Calculations with PBE in CP2K were performed for 12 films with (100) faces that contain bismuth, and the resulting mean nearest-neighbour distance and work function are collected in the table below.

| crystal | crystal structure | film | mean nearest-neighbour distance (Å) | work function (eV) |
|---|---|---|---|---|
| La2BiO2(100) | I4/mmm | 4.1 Å | 2.525 | 3.57 |
| InBi(100) | – | 12 Å, Bi at the surface | 3.233 | 3.90 |
| Ti2Ge2BiSb(100) | – | 7 Å, Bi at the surface | 2.720 | 4.00 |
| SnPb2Bi3(100) | – | 9 Å, Pb at the surface | 3.140 | 4.06 |
| In5Bi3As2(100) | – | 12 Å, As at the surface | 2.923 | 4.15 |
| In5Bi3Sb2(100) | – | 12 Å, Sb at the surface | 3.064 | 4.16 |
| In2SnBi3(100) | – | 9 Å, In at the surface | 3.170 | 4.18 |
| Pd3Sn2Bi(100) | – | 9 Å, Bi at the surface | 2.742 | 4.19 |
| In5Bi3P2(100) | – | 12 Å, P at the surface | 2.847 | 4.20 |
| Ge2SnBi3(100) | – | 9 Å, Ge at the surface | 3.092 | 4.26 |
| SnBi(100) | – | 9 Å, Sn at the surface | 3.134 | 4.28 |
| AlNiPdBi(100) | Pmn2_1 | 6.3 Å | 2.520 | 4.38 |

The work function ranges from 3.57 eV for La2BiO2(100) to 4.38 eV for AlNiPdBi(100). The mean nearest-neighbour distance and the work function do not appear to be related in any clear way here.